VASP was used with r2SCAN to calculate the band gap and lattice parameter b of the 15 crystals of space group P2/m that contain lead tabulated below.

```
crystal	band gap (eV)	b (Å)
Ca4SnPbO8	2.467	3.3330
Zn2PbN2	0.000	3.3334
Si3Pb	0.000	4.0714
Sn2Pb2P2BrCl	0.000	4.1942
SnPbPBr	0.000	4.2098
Pb8SeS7	0.665	4.2429
Pb6SeS5	0.649	4.2481
Pb8Se5S3	0.645	4.3116
SnPb5Se6	0.306	4.3509
Pb4TeSeS2	0.503	4.3635
Pb8TeSe6S	0.588	4.3843
Pb3TeSe2	0.495	4.4573
Pb2TeSe	0.742	4.4968
Pb6Te5Se	0.879	4.5804
BaSrPb4	0.000	4.8947
```

Sorting by band gap does not bring the values of lattice parameter b into any recognisable order.